## Computed distance to the site's neighbours and change in volume per atom of point defects in crystals that contain sulfur

For 12 point defects in crystals that contain sulfur, the distance to the site's neighbours and change in volume per atom given here were computed at the r2SCAN level using the unnamed plane-wave code.

| crystal | crystal structure | defect | mean distance to neighbours (Å) | change in volume (%) |
|---|---|---|---|---|
| In2S3 | R-3c | 6.25% Y | 2.7146 | 0.90 |
| MgCdSeS | Pmm2 | N-doped, cell of 32 atoms | 2.0992 | −3.11 |
| CdHgTeS | P-4m2 | 25% Ga | 2.4972 | −0.82 |
| Zn2CdHgSe2S2 | Pm | Li-doped, cell of 32 atoms | 2.4398 | −2.11 |
| ZnS | zinc blende | 25% Cu | 2.2783 | −2.88 |
| SnS2 | Fd-3m | Ge-doped, cell of 24 atoms | 2.7797 | 1.56 |
| Li2In2SeS3 | C2 | 12.5% Sn | 2.6157 | 0.83 |
| Mg3Zn2S5 | I4/mmm | 16.7% Ag | 2.6118 | 0.44 |
| OsS2 | Pa-3 | P-doped, cell of 48 atoms | 2.3224 | 0.28 |
| GaCuS2 | Pmn2_1 | 12.5% Ge | 2.5526 | 1.67 |
| BeS | zinc blende | 3.7% Br | 2.3603 | 0.77 |
| In2HgS4 | I4_1/amd | Ge-doped, cell of 28 atoms | 2.5465 | −0.87 |

There is a general tendency for the distance to the site's neighbours to increase along with the change in volume per atom, with some departures from it. BeS with 3.7% Br and Ge-doped In2HgS4 run counter to this tendency. BeS with 3.7% Br has the larger change in volume per atom of the two, 0.77 % against −0.87 %, but a smaller distance to the site's neighbours, 2.3603 Å against 2.5465 Å.

For the 3 entries that contain indium, the distance to the site's neighbours averages 2.6256 Å. The corresponding mean for the other entries is 2.4379 Å. Of all entries, Ge-doped SnS2 shows the largest distance to the site's neighbours (2.7797 Å). At the other end stands N-doped MgCdSeS, with 2.0992 Å.